# Formation energy, maximum zone-centre phonon frequency without LO shift and mean nearest-neighbour distance computed for a set of crystals of 5 elements

The table below lists the formation energy, maximum zone-centre phonon frequency without LO shift and mean nearest-neighbour distance of 14 crystals of 5 elements, all calculated with MACE-MPA-0 in MACE.

| crystal | structure | formation energy (eV/atom) | max. phonon at Γ, no LO shift (cm⁻¹) | mean nearest-neighbour distance (Å) |
|---|---|---|---|---|
| LiLaZrHfO6 | I-4 | −3.32 | 781.94 | 2.1685 |
| LiLaHf3PbO9 | P3m1 | −3.16 | 795.43 | 2.0927 |
| ScTiInSiO7 | P1 | −2.92 | 918.96 | 1.7979 |
| CaZrTiPbO6 | P4mm | −2.90 | 850.66 | 2.0631 |
| NaLiTaNbO6 | R3 | −2.72 | 895.78 | 1.9805 |
| HfSi2GeN4O2 | P1 | −1.51 | 904.94 | 1.7240 |
| LaCu2BiSe2O2 | P4mm | −1.39 | 376.93 | 2.4394 |
| SrLi2TaNbSe7 | Cmmm | −0.91 | 320.84 | 2.6114 |
| Ba4AlGa3Si4H4 | P3m1 | −0.46 | 1212.35 | 2.1596 |
| Zn3HgTe2SeS | P3m1 | −0.45 | 261.89 | 2.5459 |
| CdAgAuSiS4 | I-4 | −0.38 | 447.52 | 2.3110 |
| Al12BiSb4AsP6 | Cm | −0.33 | 414.66 | 2.4465 |
| ZnAu2SiSe2S2 | C2 | −0.30 | 397.87 | 2.3123 |
| AlGa3InSbAs4 | Cm | −0.29 | 323.72 | 2.5217 |

The mean nearest-neighbour distance ranges from 1.7240 Å for HfSi2GeN4O2 up to 2.6114 Å for SrLi2TaNbSe7. The mean nearest-neighbour distance and the maximum zone-centre phonon frequency without LO shift mostly move in opposite directions here, with a few crystals out of step.

For Ba4AlGa3Si4H4 and NaLiTaNbO6 the rule breaks down. The mean nearest-neighbour distance is 2.1596 Å for Ba4AlGa3Si4H4 and 1.9805 Å for NaLiTaNbO6, while the maximum zone-centre phonon frequency without LO shift is 1212.35 cm⁻¹ for Ba4AlGa3Si4H4 and 895.78 cm⁻¹ for NaLiTaNbO6, so the maximum zone-centre phonon frequency without LO shift of Ba4AlGa3Si4H4 is higher. Although LiLaZrHfO6 and Ba4AlGa3Si4H4 are close in mean nearest-neighbour distance (2.1685 Å and 2.1596 Å), they are well apart in maximum zone-centre phonon frequency without LO shift (781.94 cm⁻¹ and 1212.35 cm⁻¹).